This entry collects 17 crystals that contain aluminium. For each one, the Debye temperature, Young's modulus and formation energy were calculated with PBEsol, and the runs were done in VASP.

<table>
<tr><th>crystal</th><th>structure</th><th>elastic Debye temperature (K)</th><th>Young's modulus (GPa)</th><th>formation energy (eV/atom)</th></tr>
<tr><td>Ta2AlB6</td><td>R-3m</td><td>683</td><td>429</td><td>-0.497</td></tr>
<tr><td>Sc2AlGaN4</td><td>Cm</td><td>801</td><td>339</td><td>-1.356</td></tr>
<tr><td>TiAlFeCo</td><td>F-43m</td><td>648</td><td>330</td><td>-0.622</td></tr>
<tr><td>Al4Ru3Os</td><td>Im-3m</td><td>497</td><td>303</td><td>-0.566</td></tr>
<tr><td>LaTiAlPbO6</td><td>F-43m</td><td>563</td><td>279</td><td>-2.909</td></tr>
<tr><td>Al3GaIr4</td><td>Im-3m</td><td>371</td><td>262</td><td>-0.802</td></tr>
<tr><td>Ba2AlSbO6</td><td>Fm-3m</td><td>551</td><td>256</td><td>-2.610</td></tr>
<tr><td>Zr2AlSb3</td><td>P-4m2</td><td>364</td><td>169</td><td>-0.633</td></tr>
<tr><td>AlIn2N3</td><td>P3m1</td><td>454</td><td>169</td><td>-0.415</td></tr>
<tr><td>LiAl2Pd</td><td>Heusler</td><td>483</td><td>157</td><td>-0.650</td></tr>
<tr><td>ThAl2</td><td>P6/mmm</td><td>347</td><td>152</td><td>-0.429</td></tr>
<tr><td>Al3Pt</td><td>Pm-3n</td><td>343</td><td>131</td><td>-0.528</td></tr>
<tr><td>Al3GaP4</td><td>P-43m</td><td>500</td><td>120</td><td>-0.530</td></tr>
<tr><td>Al3Cu</td><td>C2/m</td><td>427</td><td>106</td><td>-0.052</td></tr>
<tr><td>Al2GaIn3P6</td><td>P3m1</td><td>364</td><td>98</td><td>-0.329</td></tr>
<tr><td>Al3Cu</td><td>P-3m1</td><td>410</td><td>98</td><td>-0.032</td></tr>
<tr><td>Al2InAs3</td><td>P3m1</td><td>318</td><td>88</td><td>-0.331</td></tr>
</table>

The formation energy spans a range from -2.909 eV/atom for LaTiAlPbO6 up to -0.032 eV/atom for Al3Cu (P-3m1), which mark the lowest and highest values in the set. There is a general tendency for a higher formation energy to go with a lower Young's modulus. Do not expect it to hold for every pair. Compare Ta2AlB6 with Ba2AlSbO6. The formation energy is -0.497 eV/atom for Ta2AlB6 and -2.610 eV/atom for Ba2AlSbO6, so Ta2AlB6 has the higher formation energy. Even so, its Young's modulus is higher: 429 GPa against 256 GPa. With a formation energy of -0.622 eV/atom, TiAlFeCo is close to Zr2AlSb3 at -0.633 eV/atom. Their Young's moduli are not close, though, at 330 GPa and 169 GPa.